Below are defect formation energy, maximum gap near the Fermi level, maximum shift of a host atom and outward shift of the neighbours of 14 point defects in crystals that contain indium. All values come from PBEsol calculations run in VASP 6.6.1.

```
crystal      crystal structure                                                               defect  defect formation energy (eV)  max. gap near the Fermi level (eV)  max. shift of a host atom (Å)  mean outward shift of neighbours (Å)
Ga2In4Se5S                   –             Ga-on-In antisite (site 2 of 4), sheet, cell of 36 atoms                          -0.2                                 1.7                           0.18                                -0.159
GaIn3Cd2O8                R-3m                                  Ga-on-In antisite, cell of 28 atoms                          -0.6                                 0.9                           0.14                                -0.130
Al2In3As2P3                 Cm                           In vacancy (site 1 of 3), cell of 29 atoms                           3.7                                 0.8                           0.49                                -0.374
ScInO3                     R32                                         In vacancy, cell of 39 atoms                           8.4                                 2.7                           0.27                                 0.207
ScGaIn2N4                 P3m1                           In vacancy (site 1 of 2), cell of 31 atoms                           6.5                                 0.3                           0.23                                 0.151
Sc3InN4                 I4/mmm                                         In vacancy, cell of 31 atoms                           4.6                                 0.5                           0.07                                 0.065
InAlSb2                  P-4m2                                         In vacancy, cell of 31 atoms                           2.4                                 0.3                           0.47                                -0.410
MgAlInO4                  Imma                                         Mg vacancy, cell of 27 atoms                           8.5                                 2.3                           0.23                                 0.149
Mg2Ga3InO8                R-3m            O vacancy (next to 2 Ga, 1 In and 1 Mg), cell of 27 atoms                           4.8                                 1.4                           0.39                                -0.035
YAl2InN4                  P3m1  Y vacancy, +3% biaxial strain in the (0001) plane, cell of 31 atoms                           9.3                                 0.5                           1.10                                 0.265
In2Si2O7                  C2/m                                         Si vacancy, cell of 32 atoms                          15.5                                 1.3                           0.39                                -0.098
GaInN2                    P3m1                  N vacancy (next to 1 Ga and 3 In), cell of 35 atoms                           1.5                                 1.1                           0.17                                -0.081
YSc2InN4                   R3m                     Y-on-Sc antisite (site 1 of 2), cell of 32 atoms                           0.5                                 0.6                           0.07                                 0.062
ScAl2InN4                 P2/m            N vacancy (next to 3 Al, 2 In and 1 Sc), cell of 31 atoms                           3.0                                 1.3                           0.19                                 0.040
```

Knowing the defect formation energy of a crystal here says little about its maximum gap near the Fermi level. The mean maximum gap near the Fermi level is 1.7 eV among the 5 crystals that contain oxygen and 0.8 eV among the rest.